Calculated maximum gap near the Fermi level and maximum atomic spin moment of point defects in crystals that contain oxygen

For 7 point defects in crystals that contain oxygen, the maximum gap near the Fermi level and maximum atomic spin moment given below were calculated with LDA in VASP 6.6.1. The crystal structures had been relaxed beforehand with PBEsol.

| crystal | crystal structure | defect | max. gap near the Fermi level (eV) | max. spin moment of an atom (μB) |
|---|---|---|---|---|
| CdAs2O6 | P-31m | Si-doped, cell of 27 atoms | 2.27 | 0.1 |
| CaCO3 | R-3c | Ca vacancy, cell of 39 atoms | 4.95 | 0.1 |
| Lu2O3 | Ia-3 | Lu vacancy (site 2 of 2), cell of 39 atoms | 4.15 | 0.2 |
| Sc2AlGaO6 | R3 | Al interstitial, cell of 41 atoms | 2.00 | 0.2 |
| GeSn3O8 | Immm | Sn vacancy (site 2 of 2), cell of 23 atoms | 1.05 | 0.5 |
| TiSiO4 | F-43m | Ti vacancy, cell of 23 atoms | 3.03 | 0.6 |
| ZrHfSi2O8 | I-4m2 | Si vacancy (site 1 of 2), cell of 35 atoms | 3.81 | 0.7 |

Ranked by maximum atomic spin moment, the crystals show no orderly sequence in maximum gap near the Fermi level.